We used SIESTA 5.4.2 with optB88-vdW to calculate the band gaps of 9 crystals that contain hafnium, and the table summarizes what came out. The geometries used here come from earlier relaxations with r2SCAN. Unlike the other columns, the mean atomic mass comes straight from the chemical formula and was not calculated.

| crystal | band gap (eV) | mean atomic mass (u) |
|---|---|---|
| Hf3Ge2 (P4/mbm) | 0.000 | 136 |
| ZrHf5O2 (C2) | 0.000 | 127 |
| HfTaC (P3m1) | 0.000 | 124 |
| Hf3AlC2 (P6_3/mmc) | 0.000 | 98 |
| HfSnO3 (cubic perovskite) | 1.866 | 69 |
| MgHf2O5 (Cmcm) | 4.941 | 58 |
| Ba3HfTi2O9 (Amm2) | 2.563 | 55 |
| Sr3HfTiO7 (I4mm) | 1.882 | 50 |
| BaHfTi2O7 (Imma) | 2.595 | 48 |

Averaged over the 6 crystals that contain oxygen, the band gap is 2.308 eV, whereas the remaining crystals average 0.000 eV. On the whole, crystals with a higher mean atomic mass tend to have a smaller band gap, although the trend is not without exceptions. A counterexample is MgHf2O5, whose mean atomic mass (58 u) is higher than that of Sr3HfTiO7 (50 u) but whose band gap (4.941 eV) is larger than the value for Sr3HfTiO7 (1.882 eV).